# Summary of change in volume per atom and distance to the site's neighbours across point defects in crystals that contain phosphorus

Below are change in volume per atom and distance to the site's neighbours of 16 point defects in crystals that contain phosphorus. All values come from PET-MAD-S 1.6 calculations run in UPET.

\begin{tabular}{lrrrr}
\hline
crystal & crystal structure & defect & change in volume (\%) & mean distance to neighbours (Å) \\
\hline
InP & wurtzite & Te-doped, cell of 36 atoms & 1.96 & 2.86 \\
In4As3P & Cmm2 & 8.33\% Sn & 1.44 & 2.75 \\
TaNbAsP & Imm2 & 11.1\% Sn & 1.30 & 2.71 \\
InPd5P & P4/mmm & 25\% As & 1.03 & 2.48 \\
In3AgP2Te2 & P-4m2 & 12.5\% Ge & 0.55 & 2.58 \\
GaInSbP & P3m1 & 11.1\% Si, −2.4\% biaxial strain in the (0001) plane & 0.26 & 2.50 \\
Ga2In2SbP3 & Amm2 & 8.33\% Si & 0.25 & 2.50 \\
TaP & I4\_1md & 5.56\% Nb & 0.14 & 2.54 \\
MgGeP2 & I-42d & Ga-doped, cell of 40 atoms & 0.09 & 2.36 \\
Nb2AsP & Imm2 & 20\% Se & -0.06 & 2.62 \\
GaInP2 & R3m & Cd-doped, cell of 28 atoms & -0.15 & 2.50 \\
MoP & WC type & Re-doped, cell of 36 atoms & -0.19 & 2.44 \\
GaAlP2 & Pm & 25\% Zn & -0.26 & 2.35 \\
Ga2InP3 & Cm & 25\% Zn & -0.27 & 2.37 \\
Al6Sb3As2P & P31m & Zn-doped, cell of 36 atoms & -0.37 & 2.54 \\
Ga2PN & P3m1 & 25\% Si & -2.11 & 1.75 \\
\hline
\end{tabular}

The distance to the site's neighbours is largest for Te-doped InP and smallest for Ga2PN with 25% Si, at 2.86 Å and 1.75 Å. Crystals with a larger change in volume per atom mostly have a larger distance to the site's neighbours. InPd5P with 25% As and Nb2AsP with 20% Se run against this: InPd5P with 25% As has the larger change in volume per atom (1.03 % against −0.06 %), yet its distance to the site's neighbours is smaller, 2.48 Å against 2.62 Å. Ga-doped MgGeP2 against Zn-doped Al6Sb3As2P breaks the tendency too. The change in volume per atom of Ga-doped MgGeP2 is larger (0.09 % vs. −0.37 %), but its distance to the site's neighbours, 2.36 Å, is smaller than the 2.54 Å of Zn-doped Al6Sb3As2P. Mean distance to the site's neighbours: 2.33 Å for the 6 crystals that contain gallium, 2.59 Å for the rest.